The table lists 9 films with (111) faces. For each, the mean nearest-neighbour distance, net spin moment per atom and surface energy come from PBE calculations run in Quantum ESPRESSO.

| crystal | crystal structure | film | mean nearest-neighbour distance (Å) | net moment per atom (μB) | surface energy (J/m²) |
|---|---|---|---|---|---|
| Co3W(111) | Cu3Au type | 8.3 Å | 2.44 | 0.336 | 2.6 |
| Ni3Pd(111) | Cu3Au type | 4.2 Å | 2.48 | 0.626 | 1.7 |
| Ni(111) | fcc | 4.1 Å | 2.44 | 0.706 | 1.9 |
| MnZn3(111) | Cu3Au type | 8.8 Å | 2.67 | 0.879 | 1.0 |
| VAg3(111) | Cu3Au type | 4.8 Å | 2.80 | 0.884 | 0.9 |
| FeNi3(111) | Cu3Au type | 8.2 Å | 2.45 | 1.226 | 2.0 |
| Co(111) | fcc | 8.1 Å | 2.43 | 1.721 | 2.1 |
| GaFe3(111) | Cu3Au type | 6.3 Å | 2.53 | 1.873 | 1.9 |
| Fe3Pd(111) | Cu3Au type | 8.6 Å | 2.59 | 2.209 | 1.8 |

The mean nearest-neighbour distance does not follow the net spin moment per atom in any clear way in this set.